For 21 crystals of three elements, the elastic constant C33 and elastic constant C11 were calculated with MACE-MPA-0 using MACE, and the results are collected in the table below. The mean atomic mass is not a calculated result but follows directly from the chemical formula.

| crystal | C33 (GPa) | C11 (GPa) | mean atomic mass (u) |
|---|---|---|---|
| TiTaW2 (P4mm) | 233 | 359.6 | 149.1 |
| HfWTe8 (P422) | 82 | 74.6 | 138.3 |
| BaZrTe3 (P6_3/mmc) | 54 | 62.6 | 122.3 |
| Lu2Se2S (P-6m2) | 155 | 106.0 | 108.0 |
| ZrInNi2 (P6_3/mmc) | 237 | 215.3 | 80.9 |
| Mg5PbSe6 (P3m1) | 68 | 63.0 | 66.9 |
| Fe3Co2Pd (P-3m1) | 343 | 317.8 | 65.3 |
| Ga2AsP (R3m) | 140 | 134.7 | 61.3 |
| Nb3CS2 (P-3m1) | 258 | 276.2 | 59.1 |
| TaAlN2 (P3m1) | 309 | 339.6 | 59.0 |
| Hf3Nb2O10 (I4/mmm) | 542 | 403.1 | 58.8 |
| Ga3AsP2 (P3m1) | 146 | 138.3 | 57.7 |
| NaBiO3 (R3c) | 114 | 153.0 | 56.0 |
| Nb2CO (R-3m) | 311 | 261.9 | 53.5 |
| NbNi2Si2 (I4/mmm) | 281 | 242.1 | 53.3 |
| CdCu2O3 (P3m1) | 173 | 140.8 | 47.9 |
| CuSnO3 (R32) | 233 | 211.1 | 46.1 |
| CrMoC2 (P4/mmm) | 515 | 503.2 | 43.0 |
| Nb2GeO6 (R3) | 84 | 131.4 | 39.4 |
| AlInO3 (R-3c) | 262 | 288.2 | 38.0 |
| V3Al3N8 (P-6) | 259 | 176.6 | 24.7 |

As a rule, though not without exceptions, the crystals with a higher elastic constant C33 are also those with a higher elastic constant C11. NbNi2Si2 and TiTaW2 illustrate an exception: the elastic constant C33 of NbNi2Si2 (281 GPa) is higher than that of TiTaW2 (233 GPa), but the elastic constant C11 of NbNi2Si2 (242.1 GPa) is lower than that of TiTaW2 (359.6 GPa). Another exception is found in Lu2Se2S and NaBiO3. Although Lu2Se2S has the higher elastic constant C33, at 155 GPa compared with 114 GPa, its elastic constant C11 is lower, being 106.0 GPa against 153.0 GPa for NaBiO3. The elastic constant C11 ranges from 62.6 GPa for BaZrTe3 up to 503.2 GPa for CrMoC2.